## Table of density of states near the Fermi level, maximum atomic spin moment and degree of spin polarisation near the Fermi level for crystals that contain samarium

The following table gives calculated values for 8 crystals that contain samarium: the density of states near the Fermi level, maximum atomic spin moment and degree of spin polarisation near the Fermi level, obtained with LDA in FLEUR MaX-R8.1. The structures used here come from an earlier relaxation with PBEsol. The mean atomic mass is simply worked out from the formula, not obtained from the calculations.

```
crystal,DOS within 0.2 eV of the Fermi level (states/eV per atom),max. spin moment of an atom (μB),degree of spin polarisation (%),mean atomic mass (u)
SmMn2Si2 (I4/mmm),2.486,5.38,73.49,63.3
SmInRh2Bi (I4mm),2.588,5.66,81.24,136.0
SmCuSn (P6_3mc),3.932,5.49,86.05,110.9
SmNiO3 (cubic perovskite),1.822,5.16,89.48,51.4
SmRuSi (P4/nmm),4.457,5.62,90.49,93.2
SmO (rock salt),3.965,5.58,95.39,83.2
SmS (rock salt),4.636,5.62,96.03,91.2
Sm2O3 (P-3m1),3.107,5.07,100.00,69.7
```

The mean atomic mass mostly follows the maximum atomic spin moment: crystals with a larger maximum atomic spin moment generally show a higher mean atomic mass. An exception can be seen in SmS and SmCuSn. With a maximum atomic spin moment of 5.62 μB against 5.49 μB, SmS has the larger maximum atomic spin moment, and still its mean atomic mass is lower: 91.2 u against 110.9 u for SmCuSn.

Averaged over the 3 crystals that contain oxygen, the maximum atomic spin moment comes to 5.27 μB, compared with 5.55 μB for the rest. The maximum atomic spin moment ranges from 5.07 μB for Sm2O3 to 5.66 μB for SmInRh2Bi.